### Calculated band gaps of crystals that contain lithium

Calculated values of the band gaps are given below for 8 crystals that contain lithium. They were obtained with HSE06@PBE, using GPAW. The geometries had been obtained in advance by relaxation with PBEsol. Unlike the other quantities, the mean atomic mass follows from the formula and is not a calculated result.

| crystal | mean atomic mass (u) | band gap (eV) |
|---|---|---|
| Li4BrCl3 (Pm-3m) | 26.8 | 7.377 |
| Li8GeO6 (P6_3cm) | 14.9 | 5.415 |
| Li3PS4 (I-42m) | 22.5 | 4.007 |
| LiBeN (P2_1/c) | 10.0 | 3.900 |
| KLiS (half-Heusler) | 26.0 | 3.774 |
| Na2Li2SO (R3m) | 18.0 | 3.350 |
| Li16Ta2P8O (R-3) | 27.3 | 2.491 |
| Li2AlGaC2 (P-4m2) | 22.4 | 1.626 |

At one end of the range lies Li4BrCl3, with a band gap of 7.377 eV, and at the other end lies Li2AlGaC2, with a band gap of 1.626 eV. For these crystals, knowledge of the band gap gives no clear indication of the mean atomic mass.